Calculated density of states near the Fermi level and maximum atomic spin moment of point defects in crystals that contain vanadium

Below are the density of states near the Fermi level and maximum atomic spin moment of 10 point defects in crystals that contain vanadium. All values were calculated at the PBEsol level with the unnamed plane-wave code.

```
crystal  crystal structure                             defect  DOS within 0.4 eV of the Fermi level (states/eV per atom)  max. spin moment of an atom (μB)
VRu              CsCl type         Mn-doped, cell of 32 atoms                                                       1.36                               3.3
Ti2VPt             Heusler       Pt vacancy, cell of 31 atoms                                                       1.03                               1.5
VAlCo2             Heusler       Co vacancy, cell of 31 atoms                                                       0.75                               1.0
TiVTe4                   –  Bi-doped, sheet, cell of 36 atoms                                                       0.66                               1.2
HfVN2                P-6m2        V vacancy, cell of 31 atoms                                                       0.56                               0.4
NbV3O8                C2/m          W-doped, cell of 48 atoms                                                       0.52                               1.1
TiVGe4                F222         Mn-doped, cell of 36 atoms                                                       0.47                               2.3
VO2               P4_2/mnm         Cd-doped, cell of 24 atoms                                                       0.45                               1.0
TiV3O8                Cmmm          N-doped, cell of 24 atoms                                                       0.41                               0.9
V3CrO8                Cmmm         Ta-doped, cell of 24 atoms                                                       0.37                               2.0
```

Comparing the density of states near the Fermi level with the maximum atomic spin moment across the table, no consistent relation emerges. The maximum atomic spin moment ranges from 0.4 μB for the V vacancy in HfVN2 to 3.3 μB for Mn-doped VRu.